**Formation energy and mean nearest-neighbour distance calculated for crystals that contain selenium**

Listed here are 16 crystals that contain selenium together with their formation energy and mean nearest-neighbour distance, which were obtained from PET-MAD-S 1.6 calculations in UPET.

| crystal | structure | formation energy (eV/atom) | mean nearest-neighbour distance (Å) |
|---|---|---|---|
| Ca4Te3Se | Pm-3m | -2.008 | 3.142 |
| Mg4CdSe5 | I-4m2 | -1.330 | 2.585 |
| Mg6Te5Se | Cm | -1.140 | 2.710 |
| Cd2SeS | P-4m2 | -0.791 | 2.580 |
| AlCuSe2 | I-42d | -0.757 | 2.408 |
| MgHgSe2 | P-6m2 | -0.749 | 2.621 |
| SnPb5Se3S3 | Cm | -0.645 | 2.983 |
| ZnPb4Se4S | I4mm | -0.615 | 2.708 |
| CdSnPbSe3 | P3m1 | -0.580 | 2.948 |
| Pb5Te3SeS | I4mm | -0.558 | 3.076 |
| LiPSe2 | Cm | -0.552 | 2.352 |
| Ta3NbGe2Se2 | C2 | -0.444 | 2.614 |
| Sn4SeS3 | Pmmm | -0.418 | 2.921 |
| Sn3Te2Se | C2/m | -0.319 | 3.079 |
| Hg3Pb3Te4Se2 | P3m1 | -0.296 | 2.876 |
| PtSe | NiAs type | -0.031 | 2.675 |

- No clear relation between the mean nearest-neighbour distance and the formation energy is apparent in this table.
- With 3.142 Å, Ca4Te3Se shows the largest mean nearest-neighbour distance in the table, while the smallest mean nearest-neighbour distance, 2.352 Å, belongs to LiPSe2.
- The crystals Mg4CdSe5 and Ta3NbGe2Se2 have almost the same mean nearest-neighbour distance, 2.585 Å and 2.614 Å, but clearly different values of formation energy, -1.330 eV/atom and -0.444 eV/atom.